The table gives calculated values of the maximum atomic spin moments for 14 crystals that contain oxygen. The calculations were done in SIESTA with BLYP. Before these calculations, the crystal structures were relaxed with r2SCAN, which is another method. Unlike the other columns, the mean atomic mass was not calculated in the runs but simply worked out from the formula.

| crystal | structure | max. spin moment of an atom (μB) | mean atomic mass (u) |
|---|---|---|---|
| TiMnO3 | R3c | 4.3 | 30.2 |
| Ba2TaFeO6 | Fm-3m | 4.0 | 60.7 |
| MgFe4NiO8 | R3m | 3.8 | 31.0 |
| FeRuBi2O6 | Cm | 3.7 | 67.1 |
| Ti2CoNiO6 | R3 | 2.5 | 30.9 |
| NiWO4 | P2/c | 1.6 | 51.1 |
| TiNiO3 | R-3 | 1.5 | 30.9 |
| Ti2TaVO8 | Pmmm | 1.5 | 38.0 |
| K2SrNiN6O12 | Fm-3 | 1.4 | 22.8 |
| HfTi2VO8 | Pm | 1.0 | 37.8 |
| YSc2TiO6 | R32 | 0.9 | 32.3 |
| TiNbO4 | I-4m2 | 0.4 | 34.1 |
| Ti2TaNbO8 | Pmmm | 0.4 | 41.5 |
| In2CuSnO6 | P-6m2 | 0.0 | 50.8 |

In this table, there is no clear relation between the mean atomic mass and the maximum atomic spin moment. MgFe4NiO8 and TiNiO3 are almost equal in mean atomic mass, at 31.0 u and 30.9 u, yet they differ clearly in maximum atomic spin moment, which is 3.8 μB for MgFe4NiO8 and 1.5 μB for TiNiO3.